**Summary of formation energy, mean nearest-neighbour distance and effective hole mass for crystals that contain magnesium**

For 14 crystals that contain magnesium we calculated the formation energy, mean nearest-neighbour distance and effective hole mass with HSE06 in the unnamed code. The values are set out in the following table. Unlike the other columns, the mean atomic mass is fixed by the formula and not calculated.

```
crystal             formation energy (eV/atom)  mean atomic mass (u)  mean nearest-neighbour distance (Å)  hole mass (mₑ)
MgSiSb2 (I-42d)                         -0.116                 73.98                                 2.64            0.20
MgZn3C4N8 (R-3m)                        -0.177                 23.78                                 1.46            0.68
MgCu2GeTe4 (I-42m)                      -0.404                 91.80                                 2.62            0.22
Mg3ZnC4N8 (R-3m)                        -0.487                 18.65                                 1.46            0.90
Mg2SiGeSe6 (R3)                         -0.621                 62.32                                 2.50            0.47
MgCN2 (R-3m)                            -0.642                 16.08                                 1.47            1.12
MgWS4 (P2/c)                            -0.647                 56.06                                 2.31            0.49
MgHgTe2 (I-42d)                         -0.652                120.02                                 2.81            0.27
MgHgTe2 (P3m1)                          -0.652                120.02                                 2.81            0.21
MgGaInSe4 (R3m)                         -0.787                 74.96                                 2.52            0.47
Mg2Cd2Te3S (Cm)                         -0.897                 86.04                                 2.66            0.38
Ca2MgHg3O6 (C2/m)                       -1.670                 66.85                                 2.04            1.25
Ba4MgO5 (I4/m)                          -2.411                 65.36                                 2.42            0.95
MgNb2O6 (C2/m)                          -2.775                 34.01                                 1.86            2.34
```

MgNb2O6 shows the largest effective hole mass in the table, at 2.34 mₑ, whilst MgSiSb2 shows the smallest, at 0.20 mₑ. Crystals whose effective hole mass is larger mostly show a smaller mean nearest-neighbour distance. This does not hold for every pair. Ca2MgHg3O6 has the larger effective hole mass (1.25 mₑ against 0.68 mₑ for MgZn3C4N8), yet its mean nearest-neighbour distance is larger: 2.04 Å against 1.46 Å. The 3 crystals that contain oxygen have a mean effective hole mass of 1.51 mₑ, against 0.49 mₑ for the remainder.